Calculated values of lattice parameter a and isotopically pure lattice thermal conductivity at 300 K follow for 6 crystals of space group P2_1/c. Method: PET-OMat-S. Program: UPET.

```json
[
  {"crystal": "IrAs2", "a (Å)": 6.14, "lattice thermal conductivity at 300 K, single isotopes (W/(m K))": 26.94},
  {"crystal": "RhAs2", "a (Å)": 6.15, "lattice thermal conductivity at 300 K, single isotopes (W/(m K))": 23.66},
  {"crystal": "CoAs2", "a (Å)": 5.93, "lattice thermal conductivity at 300 K, single isotopes (W/(m K))": 19.22},
  {"crystal": "HfSnO4", "a (Å)": 5.84, "lattice thermal conductivity at 300 K, single isotopes (W/(m K))": 15.72},
  {"crystal": "ZrSnO4", "a (Å)": 5.87, "lattice thermal conductivity at 300 K, single isotopes (W/(m K))": 13.84},
  {"crystal": "ZrO2", "a (Å)": 5.20, "lattice thermal conductivity at 300 K, single isotopes (W/(m K))": 8.47}
]
```

The isotopically pure lattice thermal conductivity at 300 K ranges from 8.47 W/(m K) for ZrO2 to 26.94 W/(m K) for IrAs2. Crystals with a larger lattice parameter a mostly have a higher isotopically pure lattice thermal conductivity at 300 K as well. An exception: RhAs2 has a larger lattice parameter a than IrAs2 (6.15 Å, 6.14 Å), but a lower isotopically pure lattice thermal conductivity at 300 K (23.66 W/(m K), 26.94 W/(m K)).